### Effective electron mass and band gap of crystals of three elements

For each of 8 crystals of three elements, the effective electron mass and band gap were calculated with WC, using PySCF 2.15.1, and are entered in the table. The crystal structures used here come from relaxations done with PBE. Measured band gaps are usually larger than those from WC.

```
crystal         structure  electron mass (mₑ)  band gap (eV)
CsSbSe2              P2/c                 0.6           1.30
Al2AsP                R3m                 0.3           1.33
CsKBr2               R-3m                 0.4           4.09
TiSiO4              F-43m                 3.7           3.92
CsSnBr3  cubic perovskite                 0.1           0.57
SiSnC2             P6_3mc                 0.3           1.11
BaCd2P2             P-3m1                 0.1           0.52
PbZrO3   cubic perovskite                 0.3           2.17
```

CsKBr2 has the largest band gap, at 4.09 eV. BaCd2P2 has the smallest, at 0.52 eV. In crystals whose effective electron mass is larger, the band gap is mostly larger. CsSbSe2 goes against this: its effective electron mass is larger than that of PbZrO3 (0.6 mₑ against 0.3 mₑ), yet its band gap of 1.30 eV is smaller than the 2.17 eV of PbZrO3.